The table below lists minimum direct gap, ionisation energy and electron affinity for 11 films that contain nitrogen, all calculated at the HSE06 level with VASP 6.6.1. Relaxation of the structures had been done with PBEsol before this step.

\begin{tabular}{lrrrrr}
\hline
crystal & crystal structure & film & minimum direct gap (eV) & ionisation energy (eV) & electron affinity (eV) \\
\hline
Al2In2PN3(010) & Cm & 3.5 Å & 3.22 & 6.345 & 3.321 \\
CdCN2(110) & I-42d & 6.9 Å & 4.29 & 6.737 & 2.918 \\
Al5Ga2In3N10(11-20) & – & 8 Å, Ga at the surface & 2.47 & 6.341 & 3.869 \\
ScAlN2(10-10) & R-3m & 5.3 Å & 1.30 & 5.030 & 3.845 \\
ZrNF(110) & half-Heusler & 3.6 Å & 4.89 & 6.449 & 1.671 \\
AlGaPN(11-20) & P3m1 & 8.6 Å & 1.93 & 5.398 & 3.464 \\
Sc3In2N5(001) & – & 11 Å, In at the surface & 1.37 & 4.361 & 3.258 \\
Ca2ZnN2(110) & I4/mmm & 10.0 Å & 1.99 & 4.142 & 2.269 \\
GaIn2N3(11-20) & P3m1 & 6.8 Å & 1.74 & 5.993 & 4.344 \\
Sc2Ga3N5(110) & – & 8 Å, Sc at the surface & 1.54 & 3.449 & 1.905 \\
YScInN3(001) & – & 10 Å, Y at the surface & 1.31 & 3.257 & 1.942 \\
\hline
\end{tabular}

Among these crystals, ZrNF(110) has the largest minimum direct gap (4.89 eV) and ScAlN2(10-10) the smallest (1.30 eV). Looking across the table, minimum direct gap and ionisation energy tend to rise together, although the trend is not strict. The trend does not hold for Sc2Ga3N5(110) and ScAlN2(10-10). Although Sc2Ga3N5(110) has the larger minimum direct gap (1.54 eV against 1.30 eV), its ionisation energy is lower: 3.449 eV against 5.030 eV. In the comparison of Ca2ZnN2(110) with GaIn2N3(11-20), we found a further exception. Here Ca2ZnN2(110) has the larger minimum direct gap (1.99 eV versus 1.74 eV for GaIn2N3(11-20)), and still its ionisation energy is lower (4.142 eV versus 5.993 eV).